### Work function and density of states near the Fermi level across films that contain niobium

The table below lists work function and density of states near the Fermi level for 10 films that contain niobium. All values are calculated, using r2SCAN in the unnamed plane-wave code. The structures were relaxed with PBE before these calculations.

| crystal | crystal structure | film | work function (eV) | DOS within 0.2 eV of the Fermi level (states/eV per atom) |
|---|---|---|---|---|
| TiNbInC(11-20) | P-6m2 | 7.9 Å | 3.60 | 0.498 |
| HfNbAl6(010) | C2/m | 9.7 Å | 4.32 | 0.478 |
| TiNbGe4(010) | Amm2 | 7.4 Å | 4.60 | 0.459 |
| Nb4PC2S(11-20) | P-6m2 | 6.6 Å | 4.10 | 0.648 |
| LiZrNbCu(010) | Pmm2 | 19.5 Å | 3.94 | 0.840 |
| NbSiC2(11-20) | P3m1 | 6.4 Å | 4.26 | 0.189 |
| TiNb3N4(11-20) | P-6m2 | 4.4 Å | 3.82 | 0.699 |
| Zr3HfNb2C3N3(10-10) | P31m | 4.8 Å | 3.52 | 0.520 |
| Ta5Nb2N7(11-20) | – | 10 Å, Nb at the surface | 4.06 | 0.421 |
| Nb2W3(010) | Fmmm | 9.1 Å | 4.66 | 0.725 |

I see no clear link between density of states near the Fermi level and work function in this table. NbSiC2(11-20) has the lowest density of states near the Fermi level here, 0.189 states/eV per atom. At the other end is LiZrNbCu(010), with 0.840 states/eV per atom.